Using VASP 6.6.1 at the r2SCAN+rVV10 level, the lattice parameter c, volume per atom and band gap were worked out for 8 crystals of space group P6_3mc that contain carbon, as the table shows.

```
crystal   c (Å)  volume per atom (Å³)  band gap (eV)
SiC      10.065                10.294          2.577
GeC      10.610                12.026          2.393
HfSiC2   11.100                13.017          1.319
SnC      11.663                16.062          1.064
TaBiC2   14.781                19.195          0.975
TaBC2     9.757                10.577          0.462
VBiC2    14.195                17.231          0.245
VBC2      9.462                 8.980          0.000
```

At one end of the range was TaBiC2, with a lattice parameter c of 14.781 Å. At the other was VBC2, with 9.462 Å. Crystals with a larger lattice parameter c mostly had a larger volume per atom as well. The tendency did not hold for SiC and TaBC2. Although SiC had the larger lattice parameter c, 10.065 Å against 9.757 Å, its volume per atom was smaller (10.294 Å³ against 10.577 Å³). The series SiC 10.065 Å, GeC 10.610 Å, SnC 11.663 Å replaced one element by the next one down its group, and the lattice parameter c rose with each step.